**Table of density and mean nearest-neighbour distance: crystals of space group P4/mmm**

For 17 crystals of space group P4/mmm, the density and mean nearest-neighbour distance given here were computed at the HSE06 level using the unnamed code. The mean atomic mass column follows from the formula of each crystal and is included for reference.

| crystal | density (g/cm³) | mean nearest-neighbour distance (Å) | mean atomic mass (u) |
|---|---|---|---|
| Ca2Cr2O5 | 4.095 | 2.05 | 29.35 |
| ZrTiN2 | 6.461 | 2.20 | 41.78 |
| BaNaNb2O6 | 5.685 | 2.17 | 44.21 |
| AlNi2Ge | 7.584 | 2.49 | 54.25 |
| VCu3 | 8.246 | 2.52 | 60.40 |
| TaVC2 | 10.614 | 2.15 | 63.98 |
| Ti2GaMo | 6.902 | 2.72 | 65.35 |
| WMoSi4 | 8.161 | 2.58 | 65.36 |
| V5Mo3 | 8.161 | 2.61 | 67.82 |
| TaNbB2 | 10.201 | 2.29 | 73.87 |
| Y3Zn2Cu | 5.665 | 3.06 | 76.84 |
| Nb5Mo3 | 9.327 | 2.76 | 94.05 |
| Gd4BiSbC4 | 8.090 | 2.61 | 100.78 |
| Al2CuPt3 | 13.889 | 2.61 | 117.12 |
| Ru2WMo | 13.870 | 2.71 | 120.48 |
| CoAuSn4 | 9.211 | 2.72 | 121.79 |
| Ta5Mo3 | 14.606 | 2.75 | 149.07 |

Taken as a whole, the entries with a larger mean nearest-neighbour distance also show a higher mean atomic mass in most cases. One departure concerns Y3Zn2Cu and Ru2WMo. The mean nearest-neighbour distance is 3.06 Å for Y3Zn2Cu and 2.71 Å for Ru2WMo, while the mean atomic mass is 76.84 u and 120.48 u respectively, so the mean atomic mass of Y3Zn2Cu is lower despite the larger mean nearest-neighbour distance.